For 10 crystals that contain indium, the table gives the minimum direct gaps calculated with MS2 in GPAW. The crystal structures had been relaxed with PBE before these calculations. The column for mean atomic mass is derived from the formula alone.

| crystal | structure | mean atomic mass (u) | minimum direct gap (eV) |
|---|---|---|---|
| AlGaInP3 | Cm | 51 | 2.007 |
| AlInCu2O4 | P-3m1 | 42 | 1.575 |
| GaIn2BN4 | Pm | 46 | 0.476 |
| NaInO2 | R-3m | 42 | 2.143 |
| CuInS2 | R3m | 61 | 0.251 |
| AlInAs2 | R3m | 73 | 0.810 |
| Sc2InN3 | P-3m1 | 41 | 2.453 |
| ScInCu2O4 | P-3m1 | 44 | 1.347 |
| AlIn3SbP3 | Pmm2 | 73 | 0.793 |
| InAlSb2 | P-4m2 | 96 | 0.755 |

The largest minimum direct gap in the table belongs to Sc2InN3 (2.453 eV), the smallest to CuInS2 (0.251 eV). As a rule, a larger minimum direct gap goes with a lower mean atomic mass in this table, though not in every case. Against the tendency, AlInAs2 has a larger minimum direct gap than GaIn2BN4 (0.810 eV against 0.476 eV) and still a mean atomic mass that is higher, 73 u against 46 u.

Some of these crystals exist only on paper, and calculations like these cannot show whether all of them can be made.